**Overview of minimum direct gap, mean nearest-neighbour distance and ionisation energy in films with (11-20) faces that contain lead**

The values below are minimum direct gap, mean nearest-neighbour distance and ionisation energy of 8 films with (11-20) faces that contain lead, computed with LDA as implemented in CP2K.

```
crystal	crystal structure	film	minimum direct gap (eV)	mean nearest-neighbour distance (Å)	ionisation energy (eV)
Ge3Pb2Te5(11-20)	–	10 Å, Pb at the surface	0.3	2.8134	4.36
GePbTe2(11-20)	–	8 Å, Pb at the surface	0.5	2.8841	4.53
SiGe2Pb(11-20)	P3m1	8.3 Å	0.7	2.4304	4.77
SnPbTeSe(11-20)	R3m	8.8 Å	0.8	2.8160	4.83
SiGePbC(11-20)	P3m1	3.8 Å	0.8	1.9830	4.88
Pb2SeS(11-20)	R3m	8.4 Å	1.1	2.7202	4.79
SnPbTeS(11-20)	R3m	4.3 Å	1.3	2.6993	4.90
CdPbSeS(11-20)	R3m	8.0 Å	1.8	2.5904	5.07
```

The minimum direct gap ranges from 0.3 eV for Ge3Pb2Te5(11-20) to 1.8 eV for CdPbSeS(11-20). As a tendency, the ionisation energy grows with the minimum direct gap across these crystals. Compare Pb2SeS(11-20) and SiGePbC(11-20): the minimum direct gap is 1.1 eV for Pb2SeS(11-20) and 0.8 eV for SiGePbC(11-20), yet the ionisation energy of Pb2SeS(11-20), 4.79 eV, is lower than that of SiGePbC(11-20), 4.88 eV. The mean minimum direct gap is 1.4 eV among the 3 crystals that contain sulfur and 0.6 eV among the others.